For 11 crystals that contain indium we calculated Grüneisen parameter, mean nearest-neighbour distance, elastic constant C44 and bulk modulus with PET-OMAD-S, using UPET, and collected the results in the table.

| crystal | Grüneisen parameter at 300 K | mean nearest-neighbour distance (Å) | C44 (GPa) | bulk modulus (GPa) |
|---|---|---|---|---|
| ScInN2 (P4/mmm) | 2.031 | 2.277 | 118 | 181.7 |
| GaInN2 (P3m1) | 0.814 | 1.996 | 55 | 150.3 |
| Ga3InP4 (P-43m) | 0.640 | 2.388 | 51 | 74.8 |
| GaInN2 (I-42d) | 0.808 | 2.007 | 103 | 152.6 |
| GaIn3As4 (P-43m) | 0.579 | 2.540 | 36 | 55.7 |
| Al2InN3 (P3m1) | 0.746 | 1.925 | 69 | 169.7 |
| Al2InAsP2 (P3m1) | 0.459 | 2.428 | 30 | 71.5 |
| AlGa2InP4 (P-42m) | 0.541 | 2.390 | 51 | 75.9 |
| InAsO4 (I4_1/a) | 1.371 | 1.820 | 36 | 151.2 |
| In2CdSe4 (I-4) | 0.626 | 2.610 | 23 | 28.4 |
| In4AsP3 (P-43m) | 0.592 | 2.561 | 40 | 61.9 |

Crystals with a higher bulk modulus mostly have a larger Grüneisen parameter as well. The tendency does not hold for Al2InAsP2 and In2CdSe4. The bulk modulus of Al2InAsP2 is higher, at 71.5 GPa against 28.4 GPa, but its Grüneisen parameter is smaller: 0.459 against 0.626. A mean Grüneisen parameter of 0.558 holds for the 4 crystals that contain phosphorus, compared with 0.996 for the others.